## Volume per atom, density and formation energy of crystals that contain sulfur

The following table summarizes the volume per atom, density and formation energy of 9 crystals that contain sulfur, as calculated with VASP at the r2SCAN+D3(BJ) level. The mean atomic mass in the table is not a result of the calculations but follows directly from the chemical formula.

| crystal | structure | volume per atom (Å³) | density (g/cm³) | formation energy (eV/atom) | mean atomic mass (u) |
|---|---|---|---|---|---|
| TiMo3S8 | P-6m2 | 18.121 | 4.5 | −1.132 | 49.35 |
| As4S3 | R-3m | 21.356 | 4.4 | −0.087 | 56.55 |
| ZrHfS4 | P-3m1 | 22.437 | 4.9 | −1.880 | 66.33 |
| Ti2Sn3Se5S5 | Cm | 23.250 | 4.8 | −0.848 | 67.13 |
| TaW2MoS8 | P3m1 | 18.284 | 6.8 | −1.056 | 75.09 |
| PtMoSeS3 | Pm | 18.993 | 6.8 | −0.287 | 77.70 |
| ZrHf2Se3S3 | P3m1 | 23.760 | 6.1 | −1.725 | 86.81 |
| InSbS | C2/m | 29.514 | 5.0 | −0.463 | 89.55 |
| Bi3SbTe2Se2S2 | Cm | 29.691 | 6.9 | −0.358 | 122.60 |

A higher mean atomic mass is generally accompanied by a larger volume per atom, although the trend is not strict. This tendency does not hold for TaW2MoS8 and As4S3. Although TaW2MoS8 has the higher mean atomic mass of the two (75.09 u against 56.55 u), its volume per atom, 18.284 Å³, is smaller than that of As4S3, 21.356 Å³. The trend is not followed by PtMoSeS3 and ZrHfS4 either. With 77.70 u, PtMoSeS3 has the higher mean atomic mass of the two (compared with 66.33 u for ZrHfS4), but its volume per atom of 18.993 Å³ is smaller than that of ZrHfS4, 22.437 Å³.